## Minimum direct gap and mean nearest-neighbour distance of sheets that contain selenium, a worked exercise

For this exercise we take 15 sheets that contain selenium and tabulate their minimum direct gap and mean nearest-neighbour distance. Every value was calculated with HSE06+D3, using VASP.

```
crystal	form	minimum direct gap (eV)	mean nearest-neighbour distance (Å)
MgPSe3	3 layers	3.06	2.2933
AsSe2	single layer	2.83	2.3621
Mo2SeS3	3 layers	1.54	2.4008
Al2Se5	single layer	2.57	2.4047
Ga2Se5	single layer	2.55	2.4181
Mg2Al2Se5	2 layers	2.25	2.4508
Mo4Se7S	2 layers	1.96	2.4642
SbSe2	2 layers	1.97	2.4919
AlIn2Se3	2 layers	2.39	2.4925
Hf2TiSe4S2	single layer	1.00	2.5471
BiSe2	3 layers	1.56	2.5689
HfSe2	4 layers	2.24	2.6612
ZrSn3Se8	2 layers	1.34	2.6871
In2TeSe	single layer	1.93	2.7392
Sb2Te2Se	2 layers	0.76	2.9030
```

Looking down the minimum direct gap column, the values run from 0.76 eV for Sb2Te2Se up to 3.06 eV for MgPSe3. As a general tendency, where the mean nearest-neighbour distance is larger, the minimum direct gap is smaller.

This does not hold for every pair. Although the mean nearest-neighbour distance of AlIn2Se3 (2.4925 Å) is larger than that of Mo2SeS3 (2.4008 Å), the minimum direct gap of AlIn2Se3 is larger: 2.39 eV against 1.54 eV. Compare Mo2SeS3 and Ga2Se5. Their mean nearest-neighbour distances are nearly equal (2.4008 Å and 2.4181 Å), whereas the minimum direct gap is 1.54 eV for the one and 2.55 eV for the other.